Point defects in crystals that contain nitrogen: maximum gap near the Fermi level and outward shift of the neighbours

Below are 16 point defects in crystals that contain nitrogen. For each, the table gives maximum gap near the Fermi level and outward shift of the neighbours as calculated with PBEsol in VASP.

\begin{tabular}{lrrrr}
\hline
crystal & crystal structure & defect & max. gap near the Fermi level (eV) & mean outward shift of neighbours (Å) \\
\hline
AlBN2 & P3m1 & N vacancy (1-fold site), cell of 35 atoms & 2.6 & 0.163 \\
Si5CN8 & I-4 & Si-on-C antisite, cell of 56 atoms & 2.5 & 0.213 \\
ScGaN2 & P3m1 & N vacancy (next to 3 Ga and 1 Sc), cell of 35 atoms & 1.3 & -0.023 \\
Sc5Al2N7 & C2/m & Al-on-Sc antisite (site 3 of 3), cell of 42 atoms & 0.4 & -0.075 \\
GaAlN2 & Cm & Ga-on-Al antisite (site 2 of 3), cell of 36 atoms & 2.8 & 0.045 \\
Sc3InN4 & I4/mmm & In-on-Sc antisite (site 2 of 2), cell of 32 atoms & 0.6 & 0.050 \\
ScInN2 & R-3m & In vacancy, cell of 27 atoms & 2.0 & 0.131 \\
AlGa2N3 & Imm2 & N vacancy (next to 2 Al and 2 Ga), cell of 29 atoms & 2.4 & -0.044 \\
Al4Ga3InN8 & Pm & Ga-on-Al antisite (site 1 of 4), cell of 32 atoms & 2.1 & 0.042 \\
BN & – & N-on-B antisite, sheet, cell of 32 atoms & 3.2 & -0.047 \\
GaIn3N4 & P3m1 & N vacancy (site 3 of 4), cell of 31 atoms & 0.7 & -0.004 \\
HfIN & – & N vacancy, sheet, cell of 23 atoms & 0.6 & 0.021 \\
ZrSi3GeSnN8 & R3m & N vacancy (next to 1 Ge, 2 Si and 1 Zr), cell of 27 atoms & 1.0 & 0.000 \\
YScAl2N4 & P2/m & Sc-on-Al antisite (site 2 of 2), cell of 32 atoms & 0.4 & 0.069 \\
AlGa5N6 & Cm & Ga vacancy (site 4 of 5), cell of 35 atoms & 1.6 & 0.187 \\
Al3Ga2InN6 & P3m1 & In-on-Al antisite (site 1 of 3), cell of 36 atoms & 1.0 & 0.202 \\
\hline
\end{tabular}

In this table, maximum gap near the Fermi level and outward shift of the neighbours show no clear relation. The outward shift of the neighbours of the Si-on-C antisite in Si5CN8 is 0.213 Å, the largest here. The outward shift of the neighbours of the Al-on-Sc antisite in Sc5Al2N7 is −0.075 Å, the smallest here.